**Surface energy, work function and mean nearest-neighbour distance for a set of films with (0001) faces**

In the table below, 16 films with (0001) faces are listed together with their surface energy, work function and mean nearest-neighbour distance, which were calculated with PBE using VASP.

```
crystal         crystal structure    film  surface energy (J/m²)  work function (eV)  mean nearest-neighbour distance (Å)
Au(0001)                      hcp  12.2 Å                  0.655                 5.3                                2.922
Lu(0001)                      hcp  10.9 Å                  1.152                 3.4                                3.370
NbSi2(0001)                P6_222   8.8 Å                  2.249                 4.0                                2.580
Gd(0001)                      hcp   5.8 Å                  0.828                 3.4                                3.412
Ti2O3(0001)                  R-3c   7.0 Å                  1.541                 3.2                                1.928
Sc(0001)                      hcp   5.2 Å                  1.182                 3.3                                3.046
NbCo3(0001)              P6_3/mmc   8.3 Å                  2.636                 5.0                                2.477
WSn2(0001)                 P6_222   5.0 Å                  0.857                 4.4                                2.772
HfPd3(0001)              P6_3/mmc   7.0 Å                  1.598                 4.9                                2.753
Te(0001)                   P3_121  10.0 Å                  0.339                 4.5                                2.809
In(0001)                 P6_3/mmc  19.4 Å                  0.310                 3.8                                3.342
Fe2Ni9Pt(0001)              P-3m1  18.6 Å                  2.095                 5.0                                2.498
Rh(0001)                      hcp   4.4 Å                  1.952                 5.2                                2.639
Ti(0001)                   P6/mmm   7.5 Å                  2.462                 3.7                                2.706
Ag(0001)                      hcp  12.0 Å                  0.749                 4.4                                2.921
Rh3Mo(0001)              P6_3/mmc   6.6 Å                  2.346                 5.1                                2.637
```

A higher surface energy tends to go with a smaller mean nearest-neighbour distance in this table. An exception is found in Ti(0001) and Ti2O3(0001): Ti(0001) has the higher surface energy of the two (2.462 J/m² against 1.541 J/m²), yet its mean nearest-neighbour distance is larger than that of Ti2O3(0001) (2.706 Å against 1.928 Å).